The table lists the effective electron mass and band gap of 7 crystals that contain tin, calculated with SCAN in VASP. Before these runs, PBE+D3(BJ) relaxes each crystal structure. The calculations do not produce the mean atomic mass. The formula determines it.

| crystal | structure | electron mass (mₑ) | band gap (eV) | mean atomic mass (u) |
|---|---|---|---|---|
| Pt2SnSe3S3 | Cm | 0.5 | 0.340 | 93.6 |
| Sn2BrN | Pmn2_1 | 0.2 | 0.355 | 82.8 |
| CdSnO2 | P4mm | 0.4 | 0.691 | 65.8 |
| MgSnO2 | Amm2 | 0.2 | 0.921 | 43.8 |
| SnO | Cmc2_1 | 0.3 | 1.449 | 67.4 |
| ZnSnO2 | P4mm | 0.5 | 1.696 | 54.0 |
| MgSnO2 | P4mm | 0.5 | 1.728 | 43.8 |

- A higher mean atomic mass usually goes with a smaller band gap in this set.
- ZnSnO2 and MgSnO2 (Amm2) go the other way. ZnSnO2 has the higher mean atomic mass, 54.0 u against 43.8 u, and still its band gap is larger, 1.696 eV against 0.921 eV.
- MgSnO2 (P4mm) tops the table in band gap with 1.728 eV. Pt2SnSe3S3 sits at the bottom with 0.340 eV.